I calculated the minimum direct gap, effective electron mass and effective hole mass of 17 crystals that contain sulfur with HSE06+D3, using VASP 6.6.1, and collect the results in the table below. Unlike the other columns, the mean atomic mass is not a result of the calculations but is fixed by the formula.

| crystal | minimum direct gap (eV) | electron mass (mₑ) | hole mass (mₑ) | mean atomic mass (u) |
|---|---|---|---|---|
| TiS3 (P2_1/m) | 1.078 | 0.73 | 0.64 | 36.0 |
| Bi6Te3Se4S2 (P-1) | 1.556 | 0.16 | 0.66 | 134.4 |
| H15C14SO (P-1) | 1.662 | 2.49 | 2.63 | 7.5 |
| InS (R-3m) | 1.726 | 0.20 | 0.42 | 73.4 |
| La2Te2S (R-3m) | 1.900 | 0.53 | 1.15 | 113.0 |
| HfS3 (P2_1/m) | 1.984 | 0.59 | 0.76 | 68.7 |
| InSbS (C2/m) | 2.135 | 0.21 | 0.67 | 89.5 |
| MoS2 (P6_3/mmc) | 2.195 | 0.57 | 0.72 | 53.4 |
| WS2 (R3m) | 2.423 | 0.53 | 0.65 | 82.7 |
| ZrS2 (CdI2 type) | 2.573 | 0.65 | 0.82 | 51.8 |
| HgS (P3_221) | 2.614 | 0.54 | 1.20 | 116.3 |
| GaS (R-3m) | 2.679 | 0.52 | 0.52 | 50.9 |
| HfS2 (CdI2 type) | 2.829 | 0.59 | 0.80 | 80.9 |
| SiS2 (CdI2 type) | 2.911 | 0.38 | 0.46 | 30.7 |
| CS14 (R-3m) | 3.776 | 0.67 | 2.89 | 30.7 |
| H4CSN2 (P-42_1m) | 5.190 | 1.65 | 2.29 | 9.5 |
| H4CSN2 (P2_1/c) | 5.644 | 1.11 | 2.87 | 9.5 |

As a rule, though not without exception, a crystal with a larger effective electron mass also has a larger effective hole mass here. I find a departure from this tendency in TiS3 and La2Te2S. The effective electron mass is 0.73 mₑ for TiS3 and 0.53 mₑ for La2Te2S, so it is larger for TiS3, yet the effective hole mass of TiS3, 0.64 mₑ, is smaller than the 1.15 mₑ of La2Te2S.